Crystals that contain zinc: density and mean nearest-neighbour distance

Below are 20 crystals that contain zinc. Their density and mean nearest-neighbour distance were calculated using PBE as implemented in GPAW 26.7.0. The mean atomic mass is not a calculated result but follows from the formula.

| crystal | structure | density (g/cm³) | mean atomic mass (u) | mean nearest-neighbour distance (Å) |
|---|---|---|---|---|
| ZnBe5 | P6/mmm | 3.24 | 18.4 | 2.2030 |
| ZnSiP2 | I-42d | 3.33 | 38.9 | 2.3013 |
| MgZnF4 | Cmmm | 3.89 | 27.6 | 2.0297 |
| Zn8SeS7 | P3m1 | 4.18 | 51.7 | 2.3618 |
| ZnCuS2 | Pmc2_1 | 4.21 | 48.3 | 2.2947 |
| Li2ZnGe | F-43m | 4.28 | 38.0 | 2.6747 |
| Zn4TeSeS2 | Cm | 4.79 | 66.5 | 2.4116 |
| Zn2CdSe2S | I-4m2 | 4.95 | 72.2 | 2.4683 |
| ZnTl2Br4 | P2_1 | 5.17 | 113.4 | 2.6933 |
| ZnGeO3 | R-3 | 5.99 | 37.2 | 1.9281 |
| Zn3TeO2 | Cmc2_1 | 5.99 | 59.3 | 2.1363 |
| ZnSnTeC | I2_12_12_1 | 6.04 | 80.9 | 2.3000 |
| ScZnTlC2 | P-4m2 | 6.58 | 67.7 | 2.2977 |
| HgZnTe2 | P6_3mc | 6.58 | 130.3 | 2.7240 |
| ZnIn4CdO8 | F-43m | 6.58 | 54.6 | 2.1521 |
| HfZn2O4 | spinel | 7.36 | 53.3 | 2.0303 |
| ZnCdHg4Te6 | C2 | 7.44 | 145.5 | 2.7260 |
| ZnCdPb6Se8 | P2/m | 7.63 | 128.3 | 2.8666 |
| LuZnAlPd | F-43m | 8.82 | 93.4 | 2.8379 |
| ScZn2Au | Heusler | 9.33 | 93.2 | 2.7821 |

On the whole, the density is higher where the mean atomic mass is higher. The tendency does not hold for ZnTl2Br4 against HfZn2O4: the mean atomic mass is higher for ZnTl2Br4 (113.4 u against 53.3 u), whereas its density is lower (5.17 g/cm³ against 7.36 g/cm³). ZnTl2Br4 is less dense than HfZn2O4 despite its heavier atoms, because they take up more room (36.4 Å³ per atom against 12.0 Å³).